Calculated with HISS in the unnamed plane-wave code: minimum direct gaps for 8 crystals of space group I-42m that contain selenium. Structures were relaxed beforehand with r2SCAN. Mean atomic mass is taken from the formula alone.

| crystal | minimum direct gap (eV) | mean atomic mass (u) |
|---|---|---|
| CdAg2SnSe4 | 1.07 | 95.3 |
| Cu2HgSnSe4 | 0.66 | 95.3 |
| CdAg2GeSe4 | 1.23 | 89.6 |
| CdAg2SiSe4 | 1.84 | 84.0 |
| Cu2ZnSnSe4 | 1.01 | 78.4 |
| MgCu2SnSe4 | 1.37 | 73.2 |
| Mg2GaAgSe4 | 2.94 | 67.8 |
| BaNa2SiSe4 | 3.53 | 65.9 |

On the whole, minimum direct gap runs against mean atomic mass: the higher the mean atomic mass, the smaller the minimum direct gap, with exceptions. Compare CdAg2GeSe4 and Cu2ZnSnSe4. CdAg2GeSe4 has a higher mean atomic mass (89.6 u vs 78.4 u), but its minimum direct gap is larger: 1.23 eV vs 1.01 eV. Replacing one element by the next of its group, going down, lowers minimum direct gap each time: CdAg2SiSe4 1.84 eV, CdAg2GeSe4 1.23 eV, CdAg2SnSe4 1.07 eV. BaNa2SiSe4 has the largest minimum direct gap at 3.53 eV. Cu2HgSnSe4 has the smallest minimum direct gap at 0.66 eV.